Calculated band gaps for crystals of space group P3m1 that contain selenium

We calculated band gaps for 11 crystals of space group P3m1 that contain selenium. The method was LAK, and the program was VASP. Before these calculations, the structures had been relaxed with r2SCAN+D3(BJ). The mean atomic mass is not a result of the calculations. It follows from the formula.

```
crystal,mean atomic mass (u),band gap (eV)
GeSeS,61,0.60
Mo2TeSeS2,77,0.59
NbW3SeS7,79,0.00
ReSnSeS3,80,0.00
Ga3In5Se8,88,1.23
PtSnSe2S2,89,0.86
In4Se3S,91,1.28
ReMoTeSeS2,92,0.00
TiMoTe2Se2,93,0.00
ZrHfSnSe6,96,0.89
NbMoTe2Se2,100,0.00
```

The band gap hardly separates GeSeS (0.60 eV) from Mo2TeSeS2 (0.59 eV). The mean atomic mass does, at 61 u and 77 u. Between the band gap and the mean atomic mass, this table shows no clear connection. Averaged over the 4 crystals that contain tellurium, the band gap is 0.15 eV. The remaining crystals give 0.69 eV.